Calculated density, formation energy and lattice parameter a are given here for 13 crystals of space group F-43m that contain selenium. The method is PET-OMat-S, and the program is UPET. No calculation enters the mean atomic mass. It is fixed by the composition. Whether these crystals can all be made is not shown by such calculations. Some are purely hypothetical.

| crystal | density (g/cm³) | formation energy (eV/atom) | mean atomic mass (u) | a (Å) |
|---|---|---|---|---|
| Mg2SeS | 2.7 | −1.325 | 40 | 11.6938 |
| MgSc4CdSe8 | 4.4 | −1.479 | 68 | 11.3005 |
| MgSc4MnSe8 | 4.2 | −1.458 | 64 | 11.1953 |
| Ta4InTe4Se4 | 7.9 | −0.560 | 128 | 11.1826 |
| Al4FeHgSe8 | 5.2 | −0.610 | 71 | 10.8321 |
| Mn4AlCuSe8 | 5.2 | −0.502 | 67 | 10.6169 |
| Nb4GaSe8 | 6.0 | −0.808 | 83 | 10.5672 |
| ZnCr4CuSe8 | 5.6 | −0.541 | 69 | 10.4996 |
| ZnCr4NiSe8 | 5.6 | −0.517 | 69 | 10.4522 |
| InMo4Se8 | 6.6 | −0.568 | 87 | 10.4198 |
| GaMo4Se8 | 6.6 | −0.604 | 83 | 10.2777 |
| AlMo4Se8 | 6.4 | −0.650 | 80 | 10.2651 |
| AlCo4CuSe8 | 6.1 | −0.376 | 68 | 10.1353 |

The lattice parameter a is largest for Mg2SeS (11.6938 Å). It is smallest for AlCo4CuSe8 (10.1353 Å). The table shows a tendency. As the density grows, the lattice parameter a mostly falls.

Compare Ta4InTe4Se4 with ZnCr4NiSe8. The density of Ta4InTe4Se4 is higher: 7.9 g/cm³ against 5.6 g/cm³. The lattice parameter a of Ta4InTe4Se4 is larger: 11.1826 Å against 10.4522 Å. In the table, 3 crystals contain magnesium. Their mean lattice parameter a is 11.3965 Å, against 10.5249 Å for the rest. The lattice parameter a rises steadily along AlMo4Se8 10.2651 Å, GaMo4Se8 10.2777 Å, InMo4Se8 10.4198 Å. In this series one element moves down its group.